# Mean nearest-neighbour distance, longitudinal speed of sound, Young's modulus and maximum zone-centre phonon frequency without LO shift for a set of crystals that contain silicon

The following table contains the mean nearest-neighbour distance, longitudinal speed of sound, Young's modulus and maximum zone-centre phonon frequency without LO shift of 17 crystals that contain silicon. All values are calculated, using PET-MAD-S 1.6 in UPET 0.3.1.

```
crystal     structure  mean nearest-neighbour distance (Å)  longitudinal speed of sound (km/s)  Young's modulus (GPa)  max. phonon at Γ, no LO shift (cm⁻¹)
Si5Sn             R32                                 2.60                                4.60                  42.29                                   270
Mo2Si3Ge         Amm2                                 2.59                                7.67                 395.02                                   397
K2ZnSiSe4         I-4                                 2.56                                3.49                  31.03                                   411
Si5Sn7             Pm                                 2.55                                4.40                  73.99                                   447
Hg3Os4Si3        C2/m                                 2.52                                3.70                 113.16                                   463
HfTi2VSi8        C222                                 2.51                                7.29                 266.84                                   422
Si3Ge4Sn3          Cm                                 2.50                                4.74                  87.22                                   376
TiNbSi4          Pmma                                 2.50                                7.43                 231.51                                   464
Hf2V2Si3Ge         Pm                                 2.50                                5.70                 224.28                                   475
TiSi             Pnma                                 2.47                                7.88                 231.26                                   448
ScIrSi3          I4mm                                 2.44                                5.23                  99.61                                   478
Li3Os4Si3        C2/m                                 2.42                                4.89                 217.61                                   567
Si12Ge3Sn          Cm                                 2.38                                6.68                 122.75                                   494
Nb6AlSiC4       P-6m2                                 2.29                                7.15                 284.09                                   580
WMoSiN           Pmm2                                 2.27                                6.24                 306.73                                   556
HfTiSiC        Pmc2_1                                 2.24                                6.31                 287.59                                   491
TiSiN2           R-3m                                 1.98                               10.38                 502.92                                   780
```

TiSiN2 shows the highest Young's modulus, 502.92 GPa, whereas K2ZnSiSe4 shows the lowest, 31.03 GPa. There is a general tendency for the Young's modulus to be higher in crystals whose longitudinal speed of sound is higher. Comparing TiSi with WMoSiN gives a counterexample. The longitudinal speed of sound is higher for TiSi (7.88 km/s against 6.24 km/s), while the Young's modulus is lower (231.26 GPa against 306.73 GPa). Likewise, TiNbSi4 does not follow the tendency when set beside HfTiSiC. Its longitudinal speed of sound is higher (7.43 km/s against 6.31 km/s for HfTiSiC), and yet its Young's modulus (231.51 GPa) is lower than that of HfTiSiC (287.59 GPa). The mean Young's modulus is 81.56 GPa among the 4 crystals that contain tin and 245.51 GPa among those that do not.